## Computed mean nearest-neighbour distance and surface energy of selected films with (110) faces that contain gallium

The table lists the mean nearest-neighbour distance and surface energy of 12 films with (110) faces that contain gallium. All values were calculated with PBEsol in GPAW.

\begin{tabular}{lrrrr}
\hline
crystal & crystal structure & film & mean nearest-neighbour distance (Å) & surface energy (J/m²) \\
\hline
GaAlAs2(110) & Pmn2\_1 & 7.2 Å & 2.504 & 1.09 \\
Ga2Cu(110) & antifluorite & 8.1 Å & 2.509 & 1.08 \\
GaCuTe2(110) & I-42d & 8.5 Å & 2.531 & 0.40 \\
LiGa2Ir(110) & Heusler & 6.4 Å & 2.570 & 1.16 \\
GaAgTe2(110) & I-42d & 4.4 Å & 2.579 & 0.28 \\
GaInTl2Se4(110) & P2/m & 13.6 Å & 2.599 & 0.15 \\
TiMnGa2(110) & Pmmm & 6.6 Å & 2.617 & 1.46 \\
Nb2GaRh(110) & Pmmm & 6.9 Å & 2.682 & 2.02 \\
SrGa2CdPd(110) & P4/nmm & 6.6 Å & 2.689 & 0.97 \\
GaBi(110) & zinc blende & 4.5 Å & 2.705 & 0.36 \\
MgScGa(110) & half-Heusler & 6.8 Å & 2.732 & 1.16 \\
ScZrGa2(110) & Pmmm & 9.6 Å & 2.842 & 1.44 \\
\hline
\end{tabular}

In this table, the surface energy does not follow the mean nearest-neighbour distance in any clear way. The mean nearest-neighbour distance is almost equal for LiGa2Ir(110) and GaAgTe2(110), at 2.570 Å and 2.579 Å. The surface energy is not. It is 1.16 J/m² for LiGa2Ir(110) and 0.28 J/m² for GaAgTe2(110).